We calculate the band gaps of 11 crystals that contain tin with HSE06, using PySCF 2.15.1, and collect the results in the table below. The structures come from an earlier relaxation with PBEsol, not with the method used here. The formula alone fixes the mean atomic mass, so this column does not come from the calculations.

<table>
<tr><th>crystal</th><th>mean atomic mass (u)</th><th>band gap (eV)</th></tr>
<tr><td>ZnSnN2 (R3m)</td><td>53.03</td><td>0.000</td></tr>
<tr><td>SiSn (Fmmm)</td><td>73.40</td><td>0.000</td></tr>
<tr><td>SiGe6Sn (P3m1)</td><td>72.82</td><td>0.000</td></tr>
<tr><td>CdSnAs2 (P-4m2)</td><td>95.24</td><td>0.000</td></tr>
<tr><td>GeSnTe2 (R-3m)</td><td>111.63</td><td>0.320</td></tr>
<tr><td>SiGe4Sn (Imm2)</td><td>72.89</td><td>0.547</td></tr>
<tr><td>HfPdSn (half-Heusler)</td><td>134.54</td><td>0.647</td></tr>
<tr><td>CdGe2SnN4 (Cm)</td><td>54.05</td><td>0.717</td></tr>
<tr><td>Si6GeSn (R3m)</td><td>44.98</td><td>0.753</td></tr>
<tr><td>TiPtSn (half-Heusler)</td><td>120.55</td><td>1.478</td></tr>
<tr><td>SnC (P6_3mc)</td><td>65.36</td><td>2.674</td></tr>
</table>

The mean atomic mass goes up and down with no clear dependence on the band gap.